The table lists substitution energy, distance to the site's neighbours and change in volume per atom for 12 gold-doped crystals that contain silicon. All values were calculated with SevenNet-l3i5 in SevenNet.

```
crystal      crystal structure                      defect  substitution energy (eV)  mean distance to neighbours (Å)  change in volume (%)
MgSiN2                    R-3m  Au-doped, cell of 28 atoms                     5.929                             2.30                  3.75
ZnAg2SiO4                   Pc  Au-doped, cell of 32 atoms                     3.853                             2.32                  2.21
Pd2Si                     Pnma  Au-doped, cell of 24 atoms                     1.261                             2.52                  1.23
ThOs2Si2                I4/mmm  Au-doped, cell of 25 atoms                     0.923                             2.56                  0.94
Pd4Pt2Si3                 Amm2  Au-doped, cell of 36 atoms                     1.326                             2.56                  0.83
CoNi3Si8                  Cmmm  Au-doped, cell of 24 atoms                     2.530                             2.58                  5.59
CuAgHgSiSe4                I-4  Au-doped, cell of 32 atoms                     0.633                             2.65                 −1.11
Ni2PdPtSi4                  Pm  Au-doped, cell of 32 atoms                     1.973                             2.68                  0.89
Co8Si7Ge                    R3  Au-doped, cell of 32 atoms                     2.809                             2.68                  3.34
Co3IrSi3Ge                  R3  Au-doped, cell of 32 atoms                     2.619                             2.72                  2.23
PdPtSi2                 Pmn2_1  Au-doped, cell of 32 atoms                     1.457                             2.76                  1.01
Pt2Si                     P31m  Au-doped, cell of 27 atoms                     0.650                             2.87                  0.33
```

Mostly, the change in volume per atom is larger in crystals whose substitution energy is higher. Against the trend, Au-doped ZnAg2SiO4 has a higher substitution energy than Au-doped CoNi3Si8, 3.853 eV against 2.530 eV, and a change in volume per atom that is smaller, 2.21 % against 5.59 %. Likewise, Au-doped Ni2PdPtSi4 does not follow the rule when set against Au-doped Pd2Si. Its substitution energy is higher (1.973 eV against 1.261 eV), but its change in volume per atom is smaller (0.89 % against 1.23 %). 5.929 eV for Au-doped MgSiN2 is the highest substitution energy listed. The lowest is 0.633 eV, for Au-doped CuAgHgSiSe4. Each defect is neutral, and its energy counts atoms exchanged with the pure elements.